What follows is a table of 6 point defects in crystals that contain silicon together with their substitution energy and change in volume per atom, each value calculated with PBE+D3(BJ) in CP2K.

| crystal | crystal structure | defect | substitution energy (eV) | change in volume (%) |
|---|---|---|---|---|
| SiSnC2 | P3m1 | Sb-doped, cell of 32 atoms | 1.729 | -0.2 |
| SnGeSiC | R3m | As-doped, cell of 28 atoms | 1.619 | -0.6 |
| SiGe | P3m1 | Sn-doped, cell of 36 atoms | 0.470 | 1.4 |
| SiGeSn | P3m1 | As-doped, cell of 24 atoms | 0.211 | 0.4 |
| SiC | I4/mmm | N-doped, +2% biaxial strain in the (001) plane, cell of 32 atoms | -2.018 | 0.1 |
| Si3Ge2C | I-4m2 | P-doped, cell of 30 atoms | -2.144 | 3.3 |

Of the crystals in the table, P-doped Si3Ge2C has the largest change in volume per atom, at 3.3 %, and As-doped SnGeSiC the smallest change in volume per atom, at -0.6 %. In general, a larger change in volume per atom goes along with a lower substitution energy in these crystals, with some exceptions. The tendency does not hold for Sn-doped SiGe and N-doped SiC. Here the crystal with the larger change in volume per atom is Sn-doped SiGe (1.4 % against 0.1 %), but the substitution energy of Sn-doped SiGe (0.470 eV) is higher than that of N-doped SiC (-2.018 eV). If the crystals that contain tin are taken separately, their 3 values of change in volume per atom average -0.1 %, whereas the others average 1.6 %.

All defects are treated as neutral, with energies given for atoms exchanged with the pure elements.